Single layers: calculated ionisation energy and band gap

What follows is a table of 8 single layers with their ionisation energy and band gap. None of the values is measured. All were calculated at the HSE03 level using VASP 6.6.1. For the structures themselves we relied on a previous relaxation with r2SCAN.

| crystal | ionisation energy (eV) | band gap (eV) |
|---|---|---|
| GeSeS | 6.2 | 0.593 |
| ZrSeS | 6.4 | 1.379 |
| Sn3Se2S4 | 7.0 | 1.883 |
| GaIn5Te6 | 5.7 | 1.942 |
| GaInTe2 | 5.7 | 2.010 |
| Ga2InTe3 | 5.6 | 2.015 |
| GaTe | 5.6 | 2.031 |
| PbO | 5.3 | 3.516 |

There is an inverse tendency here: a higher ionisation energy usually comes with a smaller band gap. One exception is Sn3Se2S4 compared with GeSeS. Although the ionisation energy of Sn3Se2S4 is higher, at 7.0 eV against 6.2 eV, its band gap of 1.883 eV is larger than the 0.593 eV of GeSeS. The band gap spans from 0.593 eV for GeSeS up to 3.516 eV for PbO. Averaged over the 3 crystals that contain sulfur, the band gap comes to 1.285 eV. For the remaining crystals the mean is 2.303 eV.